### Computed shear modulus and volume per atom of crystals that contain calcium

The table below lists shear modulus and volume per atom for 12 crystals that contain calcium. All values were calculated with PBEsol in VASP.

| crystal | structure | shear modulus (GPa) | volume per atom (Å³) |
|---|---|---|---|
| Ca3Ga3GeSn2H3 | R3 | 35.89 | 18.72 |
| Rb2Ca2BrCl5 | Cmmm | 11.93 | 31.11 |
| CaYb | Pmmn | 8.14 | 38.91 |
| Ca2MgC3N6 | C2/m | 22.77 | 13.02 |
| CaIrSi3 | I4mm | 46.56 | 17.14 |
| CaHg2 | P6/mmm | 20.60 | 24.65 |
| Ca3SiO | Pm-3m | 54.09 | 20.20 |
| KCaF3 | cubic perovskite | 26.74 | 17.18 |
| Ca3MgO4 | Pm-3m | 85.70 | 12.74 |
| CaLa3 | Cu3Au type | 15.04 | 35.23 |
| BaCaAlRuO6 | F-43m | 101.73 | 11.47 |
| CaPd2P2 | Fmmm | 53.19 | 16.30 |

Sorting by shear modulus roughly reverses the order by volume per atom. A higher shear modulus mostly means a smaller volume per atom. Ca3SiO and Ca2MgC3N6 do not fit. With 54.09 GPa against 22.77 GPa, Ca3SiO has the higher shear modulus. Its volume per atom, 20.20 Å³, is nonetheless larger than that of Ca2MgC3N6, 13.02 Å³. Grouped by whether they contain oxygen: mean volume per atom is 14.80 Å³ for the 3 that do and 23.58 Å³ for those that do not. Whether each of these crystals can actually be made is not shown by these calculations. Some are known only on paper.